## Formation energy and maximum atomic spin moment of crystals of space group Cm

For 16 crystals of space group Cm, we calculated the formation energy and maximum atomic spin moment. The calculations used PBE and were carried out in VASP. The calculations did not produce the mean atomic mass. It follows from the formula of each crystal.

```
crystal,mean atomic mass (u),formation energy (eV/atom),max. spin moment of an atom (μB)
MnCoSO,40.48,-0.747,4.1
Co2HgO3,61.08,-0.553,2.6
NiAgAuPd,117.49,0.055,0.5
Ca2Ir2SO5,57.67,-1.468,0.5
Mn2CuBiTe4,111.60,-0.064,4.2
FePt6C3,126.24,0.481,2.3
MgNiSe2,60.23,-0.602,0.6
ZrNb2CrN4,48.13,-0.915,1.8
Co4NiCu,59.66,0.055,1.7
NiPt6B3,126.16,-0.186,0.0
MgZnCd2Co2O6,44.03,-1.206,2.6
FeCoNi4B6,34.53,-0.293,0.7
Mg18FeCo4Ni3,34.81,0.081,2.4
Ni5Cu,59.50,0.041,0.6
Al18Co5Ni3,36.79,-0.480,0.0
Fe2Co3Ni,57.86,0.019,2.6
```

Sorting the crystals by maximum atomic spin moment does not sort them by mean atomic mass in any recognisable way.